# Crystals of space group P6/mmm: density and volume per atom

The table below lists the density and volume per atom of 18 crystals of space group P6/mmm, which we calculate with PBE in the unnamed plane-wave code. The formula gives the mean atomic mass, so no calculation enters it.

| crystal | density (g/cm³) | volume per atom (Å³) | mean atomic mass (u) |
|---|---|---|---|
| RuB5 | 4.32 | 9.94 | 26 |
| Ti2NbC3 | 5.77 | 10.78 | 37 |
| AgPbF4 | 7.78 | 13.92 | 65 |
| Pd2PtS3 | 8.64 | 16.15 | 84 |
| In2SiH2 | 4.96 | 17.40 | 52 |
| ScF5 | 2.22 | 17.44 | 23 |
| CdO5 | 2.55 | 20.86 | 32 |
| Sc2Ta | 7.16 | 20.93 | 90 |
| HfB | 6.96 | 22.58 | 95 |
| Hf4Pt | 13.26 | 22.77 | 182 |
| Ge2Sn | 6.34 | 23.04 | 88 |
| In2P | 6.03 | 23.94 | 87 |
| BaTiO3 | 3.13 | 24.77 | 47 |
| Nb2SnSe | 5.92 | 26.91 | 96 |
| InSb2As3 | 5.57 | 28.99 | 97 |
| KHf2O2 | 4.62 | 30.76 | 86 |
| CaHf4 | 7.96 | 31.48 | 151 |
| RbMg2 | 2.01 | 36.93 | 45 |

Crystals with a higher density mostly have a higher mean atomic mass as well. One departure is seen for AgPbF4, whose density of 7.78 g/cm³ is higher than the 5.57 g/cm³ of InSb2As3, while its mean atomic mass of 65 u is lower than the 97 u of InSb2As3. A larger volume per atom explains why InSb2As3 falls behind AgPbF4 in density despite heavier atoms. The volumes per atom are 28.99 Å³ for InSb2As3 and 13.92 Å³ for AgPbF4. On average, the density comes to 8.20 g/cm³ for the 4 crystals that contain hafnium and to 5.17 g/cm³ for the rest. The density ranges from 2.01 g/cm³ for RbMg2 to 13.26 g/cm³ for Hf4Pt.